Point defects in crystals that contain silicon compared by maximum shift of a host atom and outward shift of the neighbours

For 12 point defects in crystals that contain silicon, the table gives maximum shift of a host atom and outward shift of the neighbours. Everything in it was computed with MACE-MPA-0 in MACE 0.3.16.

```
crystal	crystal structure	defect	max. shift of a host atom (Å)	mean outward shift of neighbours (Å)
SnSiO4	Cmmm	Sn-on-Si antisite, +1.5% biaxial strain in the (010) plane, cell of 24 atoms	0.22	0.189
TaNiSi	half-Heusler	Si-on-Ni antisite, cell of 24 atoms	0.13	0.075
HfSiC2	P3m1	C vacancy (site 4 of 6), cell of 35 atoms	0.12	-0.014
Si3N4	I-43d	N vacancy, cell of 27 atoms	0.08	-0.052
Si3Ge3N8	P-6	Si-on-Ge antisite, cell of 28 atoms	0.09	-0.083
MgSiAs2	I-42d	Si-on-Mg antisite, cell of 32 atoms	0.10	-0.090
Si3GeSnC3	P3m1	Si-on-Sn antisite, cell of 32 atoms	0.27	-0.217
SiGe7	P3m1	Si vacancy, cell of 31 atoms	0.45	-0.224
SiGe	R3m	Si vacancy (site 5 of 5), cell of 29 atoms	0.35	-0.291
Si2Ge	I-4m2	Si vacancy (next to 4 Ge), cell of 29 atoms	0.31	-0.310
Si3Ge3SnC	Cm	C-on-Ge antisite (site 2 of 3), cell of 32 atoms	0.44	-0.384
InCuSiSe4	I-4	Si vacancy, cell of 34 atoms	0.86	-0.482
```

Going up in outward shift of the neighbours, the maximum shift of a host atom mostly goes down: a larger outward shift of the neighbours tends to come with a smaller maximum shift of a host atom. The Sn-on-Si antisite in SnSiO4 and the Si-on-Ge antisite in Si3Ge3N8 go against it. The outward shift of the neighbours of the Sn-on-Si antisite in SnSiO4 is larger than that of the Si-on-Ge antisite in Si3Ge3N8 (0.189 Å and −0.083 Å), but the maximum shift of a host atom of the Sn-on-Si antisite in SnSiO4 is larger: 0.22 Å compared with 0.09 Å. At the top end for maximum shift of a host atom is the Si vacancy in InCuSiSe4 with 0.86 Å. At the bottom is the N vacancy in Si3N4 with 0.08 Å.